We look at 8 crystals of space group R-3m. Their degree of spin polarisation near the Fermi level, net spin moment per atom and density of states near the Fermi level were calculated with r2SCAN. The code was VASP. The crystal structures were relaxed beforehand with PBEsol.

| crystal | degree of spin polarisation (%) | net moment per atom (μB) | DOS within 0.2 eV of the Fermi level (states/eV per atom) |
|---|---|---|---|
| GdYAs2 | 27.81 | 1.75 | 0.080 |
| MnZnTe2 | 14.54 | 1.12 | 0.433 |
| CoNi6Pd | 71.35 | 0.77 | 0.970 |
| CsNdTe2 | 98.01 | 0.75 | 1.228 |
| Fe2PI | 27.28 | 0.72 | 0.626 |
| Ni3Ag2 | 65.40 | 0.40 | 0.833 |
| CoCu4Pt | 12.23 | 0.35 | 0.427 |
| TlCuF4 | 77.36 | 0.08 | 0.566 |

The highest density of states near the Fermi level in the table belongs to CsNdTe2. The lowest belongs to GdYAs2. There is a tendency here. A higher degree of spin polarisation near the Fermi level mostly means a higher density of states near the Fermi level. GdYAs2 and MnZnTe2 are one exception. The degree of spin polarisation near the Fermi level of GdYAs2 is higher (27.81 % against 14.54 %). But its density of states near the Fermi level is lower (0.080 states/eV per atom against 0.433 states/eV per atom). GdYAs2 and Fe2PI have nearly the same degree of spin polarisation near the Fermi level: 27.81 % and 27.28 %. Their density of states near the Fermi level differs clearly: 0.080 states/eV per atom against 0.626 states/eV per atom.